# Calculated density, band gap and volume per atom of crystals that contain oxygen

The table lists the density, band gap and volume per atom of 6 crystals that contain oxygen, as calculated with PBE in the unnamed code. The column of mean atomic mass requires no calculation, as it is determined by the formula.

\begin{tabular}{lrrrr}
\hline
crystal & density (g/cm³) & band gap (eV) & volume per atom (Å³) & mean atomic mass (u) \\
\hline
MgNb2O4 (Pmma) & 5.734 & 1.3 & 11.3 & 39.16 \\
HfO3 (P2\_1/m) & 7.236 & 3.4 & 13.0 & 56.62 \\
TiO2 (P-3m1) & 3.259 & 2.7 & 13.6 & 26.62 \\
Ge2SbO3 (P6/mmm) & 4.931 & 0.0 & 17.7 & 52.50 \\
Ga3O2 (P4/mmm) & 3.849 & 0.0 & 20.8 & 48.23 \\
Sn2O (Pn-3m) & 5.967 & 0.0 & 23.5 & 84.47 \\
\hline
\end{tabular}

Crystals with a larger volume per atom tend to have a smaller band gap. One exception concerns HfO3 and MgNb2O4. The volume per atom is larger for HfO3 (13.0 Å³) than for MgNb2O4 (11.3 Å³), while the band gap of HfO3, at 3.4 eV, is larger than that of MgNb2O4, at 1.3 eV.